Calculated mean nearest-neighbour distance, lattice parameter c, c-axis product of resistivity and mean free path and density for crystals of space group I422

This entry gives mean nearest-neighbour distance, lattice parameter c, c-axis product of resistivity and mean free path and density for 6 crystals of space group I422. The values come from PBEsol calculations in the unnamed plane-wave code.

| crystal | mean nearest-neighbour distance (Å) | c (Å) | c-axis product of resistivity and mean free path (×10⁻¹⁶ Ω m²) | density (g/cm³) |
|---|---|---|---|---|
| CuPt4Ir | 2.547 | 4.85 | 7.45 | 19.13 |
| Al4CuRh | 2.537 | 4.98 | 12.87 | 5.11 |
| Al4CuRu | 2.542 | 5.12 | 16.41 | 5.01 |
| Ga4CuIr | 2.571 | 5.02 | 13.38 | 9.72 |
| Al4CuPt | 2.560 | 4.94 | 10.25 | 6.66 |
| Al4CuIr | 2.544 | 4.96 | 15.75 | 6.71 |

C-axis product of resistivity and mean free path ranges from 7.45 ×10⁻¹⁶ Ω m² for CuPt4Ir to 16.41 ×10⁻¹⁶ Ω m² for Al4CuRu. C-axis product of resistivity and mean free path and lattice parameter c tend to rise together. Where the c-axis product of resistivity and mean free path is larger, the lattice parameter c is mostly larger. Al4CuIr goes against this: its c-axis product of resistivity and mean free path is larger than that of Al4CuRh (15.75 ×10⁻¹⁶ Ω m² against 12.87 ×10⁻¹⁶ Ω m²), yet its lattice parameter c is smaller (4.96 Å against 4.98 Å).